For 9 point defects in crystals that contain nitrogen I calculated the distance to the site's neighbours and change in volume per atom with SevenNet-0, using SevenNet. The results are in the table.

| crystal | crystal structure | defect | mean distance to neighbours (Å) | change in volume (%) |
|---|---|---|---|---|
| ThCN | C2/m | Ba-doped, cell of 24 atoms | 2.73 | 4.0 |
| TaNbCN | P3m1 | 25% F, −2.4% biaxial strain in the (0001) plane | 2.46 | 2.3 |
| HfWCN | P3m1 | 11.1% S | 2.41 | 2.0 |
| AlN | zinc blende | Cd-doped, cell of 54 atoms | 2.15 | 1.8 |
| YScAl4N6 | Cm | 16.7% C | 1.97 | 1.8 |
| Si3N4 | P6_3/m | O-doped, cell of 28 atoms | 1.82 | 0.4 |
| Ba2ZnAsN | P2_1/m | Al-doped, cell of 40 atoms | 1.78 | 0.1 |
| AlBN2 | P-4m2 | 6.25% O, −1% biaxial strain in the (001) plane | 1.90 | 0.0 |
| ScInN2 | R-3m | Mg-doped, −2% biaxial strain in the (0001) plane, cell of 28 atoms | 2.29 | −0.3 |

The smallest distance to the site's neighbours belonged to Al-doped Ba2ZnAsN (1.78 Å) and the largest distance to the site's neighbours to Ba-doped ThCN (2.73 Å). There was a general tendency for a larger change in volume per atom to go with a larger distance to the site's neighbours. O-doped Si3N4 and Mg-doped ScInN2 did not fit this. The change in volume per atom of O-doped Si3N4 was larger (0.4 % against −0.3 %), but its distance to the site's neighbours was smaller, 1.82 Å against 2.29 Å.